## Crystals of space group R-3m that contain chlorine: calculated band gap, formation energy and volume per atom

The following table gives calculated values for the band gap, formation energy and volume per atom of 14 crystals of space group R-3m that contain chlorine. The calculations were carried out in VASP with PBE. Unlike the other columns, the mean atomic mass does not come from the calculations but from the formula of each crystal.

| crystal | band gap (eV) | mean atomic mass (u) | formation energy (eV/atom) | volume per atom (Å³) |
|---|---|---|---|---|
| K2ICl | 3.729 | 60.1 | -1.7681 | 39.0 |
| CsLaCl4 | 4.015 | 68.9 | -2.3066 | 34.7 |
| K4NaCl5 | 4.949 | 35.7 | -1.9399 | 30.4 |
| Cd2BiCl | 0.000 | 117.3 | -0.2396 | 29.2 |
| Na2ICl | 3.130 | 52.1 | -1.5711 | 28.8 |
| GePbCl4 | 2.983 | 70.3 | -0.9055 | 26.7 |
| Na2BrCl | 4.175 | 40.3 | -1.7351 | 25.1 |
| LaTaP2Cl2 | 0.000 | 75.5 | -0.6765 | 23.2 |
| Cd2PCl | 0.000 | 72.8 | -0.3379 | 23.1 |
| Mg8As4Br3Cl | 0.653 | 48.1 | -0.9016 | 23.0 |
| Ga2PCl | 0.000 | 51.5 | -0.3014 | 20.7 |
| LiAuCl2 | 0.866 | 68.7 | -0.7691 | 20.0 |
| Al2PCl | 0.000 | 30.1 | -0.3010 | 19.8 |
| Na2HCl | 3.973 | 20.6 | -0.9715 | 19.0 |

The crystals CsLaCl4 and Na2HCl agree closely in band gap (4.015 eV against 3.973 eV) but differ markedly in formation energy (-2.3066 eV/atom against -0.9715 eV/atom). The table suggests an inverse connection between band gap and formation energy. Crystals with a larger band gap usually show a lower formation energy. The tendency does not hold for every pair. Compare K4NaCl5 and CsLaCl4: K4NaCl5 has the larger band gap (4.949 eV against 4.015 eV), while its formation energy is higher (-1.9399 eV/atom against -2.3066 eV/atom). It is useful to divide the table into two groups. For the 4 crystals that contain phosphorus, the mean band gap is 0.000 eV. For the other crystals it is 2.847 eV.